## Table of density and mean nearest-neighbour distance: crystals that contain hafnium

For this table we calculated the density and mean nearest-neighbour distance of 8 crystals that contain hafnium, using SevenNet-l3i5 as implemented in SevenNet. No calculation was needed for the mean atomic mass, because it is set by the formula of each crystal.

```
crystal             density (g/cm³)  mean atomic mass (u)  mean nearest-neighbour distance (Å)
HfTi4V2N7 (R3m)                7.01                  40.7                                 2.11
Hf2TiSe6 (Immm)                7.20                  97.6                                 2.75
Ba4HfO6 (R-3c)                 6.57                  74.9                                 2.38
HfNb2Mo2N5 (I4mm)              9.50                  62.6                                 2.18
HfTaSi (Ima2)                 12.30                 129.2                                 2.66
HfCo3Ir3As4 (Amm2)            12.79                 112.0                                 2.42
HfMoO5 (Pm)                    5.88                  50.6                                 1.91
HfTi4N5 (Immm)                 7.26                  44.0                                 2.14
```

If you sort by mean nearest-neighbour distance, Hf2TiSe6 comes out on top with 2.75 Å, while HfMoO5 sits at the bottom with 1.91 Å. Looking at mean nearest-neighbour distance and mean atomic mass side by side, most crystals with a larger mean nearest-neighbour distance also show a higher mean atomic mass. One exception is HfTi4V2N7. Its mean nearest-neighbour distance is larger than that of HfMoO5 (2.11 Å against 1.91 Å), yet its mean atomic mass is lower (40.7 u against 50.6 u). Whether every crystal here can be made is beyond what these calculations show. Some exist only as computed structures.